The table lists the mean nearest-neighbour distance and surface energy of 7 films with (10-10) faces that contain hafnium, calculated with PET-OMat-S in UPET 0.3.1.

| crystal | crystal structure | film | mean nearest-neighbour distance (Å) | surface energy (J/m²) |
|---|---|---|---|---|
| HfAl2(10-10) | P6_3/mmc | 13.5 Å | 2.739 | 1.61 |
| Hf(10-10) | hcp | 8.2 Å | 3.072 | 1.95 |
| Hf2AlN(10-10) | P6_3/mmc | 13.7 Å | 2.384 | 2.16 |
| Zr2HfCN2(10-10) | P-3m1 | 11.2 Å | 2.185 | 2.53 |
| ZrHf2CN2(10-10) | P-3m1 | 11.3 Å | 2.175 | 2.54 |
| HfOs2(10-10) | P6_3/mmc | 4.5 Å | 2.634 | 2.68 |
| ZrHfC2(10-10) | R-3m | 4.7 Å | 2.158 | 3.60 |

A higher surface energy mostly goes with a smaller mean nearest-neighbour distance. An exception is seen for HfOs2(10-10) and Zr2HfCN2(10-10): HfOs2(10-10) has the higher surface energy of the two (2.68 J/m² against 2.53 J/m²), yet its mean nearest-neighbour distance is larger (2.634 Å against 2.185 Å). For Hf(10-10), a mean nearest-neighbour distance of 3.072 Å is obtained, the largest in the table. The smallest, 2.158 Å, is obtained for ZrHfC2(10-10).